Crystals of space group I4/mmm: volume per atom and density

The volume per atom and density given here for 10 crystals of space group I4/mmm come from PBE calculations in VASP 6.6.1. The mean atomic mass is taken from the formula, not from any calculation.

| crystal | volume per atom (Å³) | density (g/cm³) | mean atomic mass (u) |
|---|---|---|---|
| Rb3Sr | 80.7 | 1.770 | 86.01 |
| BiTe4 | 35.3 | 6.768 | 143.88 |
| SbI2 | 34.9 | 5.954 | 125.19 |
| Sr2MgTe3 | 34.5 | 4.667 | 97.06 |
| SnPb3S4 | 26.6 | 6.769 | 108.57 |
| Si2Sn5 | 25.1 | 6.138 | 92.82 |
| Li2Y | 22.4 | 2.542 | 34.26 |
| Al2Te | 21.4 | 4.706 | 60.52 |
| TiAl5 | 19.8 | 2.556 | 30.46 |
| Mg3Cd2S5 | 19.1 | 3.973 | 45.80 |

The highest density belongs to SnPb3S4 (6.769 g/cm³), the lowest density to Rb3Sr (1.770 g/cm³). The density mostly follows the mean atomic mass, being higher in crystals whose mean atomic mass is higher. Rb3Sr is an exception: its mean atomic mass is higher than that of TiAl5 (86.01 u against 30.46 u), yet its density is lower (1.770 g/cm³ against 2.556 g/cm³). Compared with TiAl5, Rb3Sr has heavier atoms yet a lower density. The cause is its larger volume per atom, 80.7 Å³ against 19.8 Å³.